### On the density, band gap and net spin moment per atom of crystals that contain hydrogen

The table below collects the density, band gap and net spin moment per atom of 14 crystals that contain hydrogen, all of them calculated with r2SCAN in VASP.

\begin{tabular}{lrrrr}
\hline
crystal & structure & density (g/cm³) & band gap (eV) & net moment per atom (μB) \\
\hline
TbH2 & fluorite & 7.36 & 0.0 & 2.009 \\
MnHO2 & Pnma & 4.17 & 0.3 & 1.000 \\
KCrH3 & cubic perovskite & 2.66 & 0.0 & 0.800 \\
MnH4Cl2O2 & C2/m & 2.32 & 3.0 & 0.556 \\
MnH4Br2O2 & C2/m & 3.15 & 3.0 & 0.556 \\
FeH2SO5 & C2/c & 3.12 & 1.1 & 0.444 \\
CoH4Cl2O2 & C2/m & 2.55 & 1.5 & 0.333 \\
CoH3 & ReO3 type & 3.42 & 0.0 & 0.274 \\
TiSnH6 & Fm-3m & 2.75 & 0.0 & 0.249 \\
Cu2H3IO3 & R-3m & 4.72 & 0.0 & 0.222 \\
CaFeH3 & cubic perovskite & 3.84 & 0.0 & 0.198 \\
FeHSeO & Pm & 4.54 & 0.0 & 0.064 \\
KMnH3 & cubic perovskite & 2.63 & 2.2 & 0.000 \\
RbMnH3 & cubic perovskite & 3.58 & 2.3 & 0.000 \\
\hline
\end{tabular}

If one sets the net spin moment per atom against the density, no consistent pattern emerges for these crystals.